This table contains calculated values of density of states near the Fermi level and maximum atomic spin moment for 10 films that contain cobalt. All calculations were done in GPAW 26.7.0 using LDA. All structures used here had previously been relaxed with PBEsol.

| crystal | crystal structure | film | DOS within 0.2 eV of the Fermi level (states/eV per atom) | max. spin moment of an atom (μB) |
|---|---|---|---|---|
| CoRh(10-10) | R-3m | 6.0 Å | 1.796 | 1.784 |
| Co2Cu3(001) | Immm | 18.9 Å | 0.930 | 1.691 |
| TiCoCu(001) | – | 9 Å, Co at the surface | 1.019 | 0.414 |
| CoCu(10-10) | P-3m1 | 8.6 Å | 0.726 | 1.648 |
| AlCoCuW(110) | P4mm | 3.9 Å | 0.933 | 0.750 |
| FeCo3(001) | C2/c | 4.0 Å | 1.085 | 2.538 |
| SrCo2As2(101) | I4/mmm | 7.4 Å | 0.571 | 0.001 |
| InCo2Au(100) | – | 7 Å, Co at the surface | 1.685 | 1.720 |
| CoPd(100) | – | 8 Å, Pd at the surface | 1.135 | 1.997 |
| CoCu5Pt(010) | Cm | 6.5 Å | 0.750 | 1.647 |

The largest maximum atomic spin moment in the table is that of FeCo3(001), 2.538 μB, and the smallest is that of SrCo2As2(101), 0.001 μB. The maximum atomic spin moment and the density of states near the Fermi level tend to increase together: crystals with a larger maximum atomic spin moment mostly have a higher density of states near the Fermi level.

The trend is broken by CoCu(10-10) and TiCoCu(001). With 1.648 μB, CoCu(10-10) has a larger maximum atomic spin moment than TiCoCu(001) with 0.414 μB, but the density of states near the Fermi level of CoCu(10-10) (0.726 states/eV per atom) is lower than that of TiCoCu(001) (1.019 states/eV per atom). The same kind of exception occurs for FeCo3(001) and CoRh(10-10). Although FeCo3(001) has the larger maximum atomic spin moment of the two (2.538 μB against 1.784 μB), its density of states near the Fermi level is lower: 1.085 states/eV per atom against 1.796 states/eV per atom. Co2Cu3(001) and InCo2Au(100) differ little in maximum atomic spin moment (1.691 μB against 1.720 μB) but clearly in density of states near the Fermi level (0.930 states/eV per atom against 1.685 states/eV per atom).